Listed below are 14 crystals of space group P4/mmm together with their Fermi velocities, as calculated with vdW-DF-C09 in SIESTA. These calculations start from structures previously relaxed with PBEsol. It should be kept in mind that the mean atomic mass follows from the formula alone and is not a computed result.

<table>
<tr><th>crystal</th><th>mean Fermi velocity (×10⁵ m/s)</th><th>mean atomic mass (u)</th></tr>
<tr><td>Al3Co</td><td>5.750</td><td>34.97</td></tr>
<tr><td>Al2CoNi</td><td>3.846</td><td>42.90</td></tr>
<tr><td>Ti3Co</td><td>2.236</td><td>50.63</td></tr>
<tr><td>V2MnFe</td><td>2.534</td><td>53.17</td></tr>
<tr><td>Al2CoRu</td><td>3.994</td><td>53.49</td></tr>
<tr><td>Ti2CoCu</td><td>2.379</td><td>54.55</td></tr>
<tr><td>Al2CoAg</td><td>4.986</td><td>55.19</td></tr>
<tr><td>Ga3Co</td><td>5.917</td><td>67.03</td></tr>
<tr><td>Nb2MnFe</td><td>3.318</td><td>74.15</td></tr>
<tr><td>Al2CoIr</td><td>3.836</td><td>76.28</td></tr>
<tr><td>Ti2CuIr</td><td>2.158</td><td>87.88</td></tr>
<tr><td>HfTaC2</td><td>8.031</td><td>95.87</td></tr>
<tr><td>NbRu</td><td>4.681</td><td>96.99</td></tr>
<tr><td>Ta2MnFe</td><td>3.697</td><td>118.17</td></tr>
</table>

The mean atomic mass does not follow the Fermi velocity in any recognisable way across this set. The 3 crystals that contain titanium have a mean Fermi velocity of 2.258 ×10⁵ m/s, the others one of 4.599 ×10⁵ m/s.